**Table of band gaps for crystals that contain selenium**

Using the unnamed code at the PBEsol level, the band gaps were obtained for 6 crystals that contain selenium. They are listed below. The mean atomic mass is fixed by the formula and is not an output of the calculations.

| crystal | mean atomic mass (u) | band gap (eV) |
|---|---|---|
| BiSe (P-3m1) | 143.98 | 0.0 |
| PbSe (WC type) | 143.09 | 0.0 |
| WSe2 (Fm-3m) | 113.93 | 0.0 |
| WSe2 (P-6m2) | 113.93 | 1.2 |
| Sn4SeS3 (P2_1) | 81.25 | 0.6 |
| La2SeO2 (P-3m1) | 77.76 | 2.4 |

Where the band gap is larger, the mean atomic mass is mostly lower. Compare WSe2 (P-6m2) with Sn4SeS3: the band gap is 1.2 eV and 0.6 eV respectively, so WSe2 (P-6m2) has the larger band gap, yet its mean atomic mass is higher (113.93 u against 81.25 u).

Calculated band gaps from PBEsol are, as a rule, smaller than measured gaps.